**Data on work function and density of states near the Fermi level for films that contain sodium**

For 9 films that contain sodium, the table reports work function and density of states near the Fermi level. All entries come from r2SCAN calculations run in GPAW 26.7.0. Geometries come from an earlier relaxation with PBE.

| crystal | crystal structure | film | work function (eV) | DOS within 0.2 eV of the Fermi level (states/eV per atom) |
|---|---|---|---|---|
| Na3Y3Zn2InAg3(110) | – | 8 Å, Zn at the surface | 3.166 | 0.789 |
| Na3Y3InTl2Ag3(110) | – | 8 Å, Tl at the surface | 3.359 | 0.723 |
| Na3Y3InCd2Ag3(110) | – | 8 Å, Cd at the surface | 3.225 | 0.719 |
| NaTl(110) | – | 8 Å, Na at the surface | 3.129 | 0.634 |
| NaYInAg(110) | P4mm | 10.3 Å | 3.195 | 0.560 |
| Na3In2Hg4(10-10) | – | 14 Å, In at the surface | 3.996 | 0.460 |
| NaIn2(10-11) | P6/mmm | 13.8 Å | 3.441 | 0.415 |
| NaHg2(10-10) | – | 14 Å, Hg at the surface | 3.841 | 0.395 |
| NaHg(001) | Cmcm | 10.7 Å | 2.851 | 0.382 |

Here, density of states near the Fermi level and work function show no consistent connection.